Calculated formation energy and bulk modulus of crystals of space group R-3m that contain hydrogen

Shown below are 6 crystals of space group R-3m that contain hydrogen with their formation energy and bulk modulus. All values were calculated with MACE-MPA-0 using MACE 0.3.16.

| crystal | formation energy (eV/atom) | bulk modulus (GPa) |
|---|---|---|
| ZrVH4 | -0.3811 | 143.46 |
| ZrSnH4 | -0.1515 | 95.73 |
| LaCeH6 | -0.6135 | 77.34 |
| SrCeH6 | -0.5236 | 57.86 |
| LiCuH2 | -0.1635 | 26.85 |
| CsRbH2 | -0.2134 | 15.26 |

The highest formation energy in the table belongs to ZrSnH4 (-0.1515 eV/atom), the lowest to LaCeH6 (-0.6135 eV/atom). Knowing the bulk modulus of a crystal in this table says little about its formation energy.